Overview of Young's modulus and elastic constant C11 in crystals that contain gold

All 7 crystals that contain gold in the table were calculated in UPET 0.3.1 with PET-OMat-S, and the Young's modulus and elastic constant C11 given are the resulting values.

| crystal | Young's modulus (GPa) | C11 (GPa) |
|---|---|---|
| Ni3Au (Cu3Au type) | 181.92 | 241.2 |
| AlGaAu2O4 (R-3m) | 168.52 | 247.9 |
| Au5Pd3 (I4/mmm) | 78.98 | 179.2 |
| LuScGaAu (F-43m) | 75.59 | 109.1 |
| Al4CuAu (I422) | 55.07 | 135.5 |
| ScZrGaAu (F-43m) | 51.62 | 105.0 |
| InAgAu (half-Heusler) | 1.77 | 62.0 |

A higher Young's modulus tends to go with a higher elastic constant C11, although not in every case. This does not hold for Ni3Au and AlGaAu2O4. The Young's modulus of Ni3Au is higher (181.92 GPa against 168.52 GPa), but its elastic constant C11 of 241.2 GPa is lower than the 247.9 GPa of AlGaAu2O4. In this set, InAgAu has the lowest elastic constant C11, at 62.0 GPa, and AlGaAu2O4 the highest elastic constant C11, at 247.9 GPa. It should be kept in mind that this sort of calculation does not establish whether the crystals can be made, and some are purely hypothetical.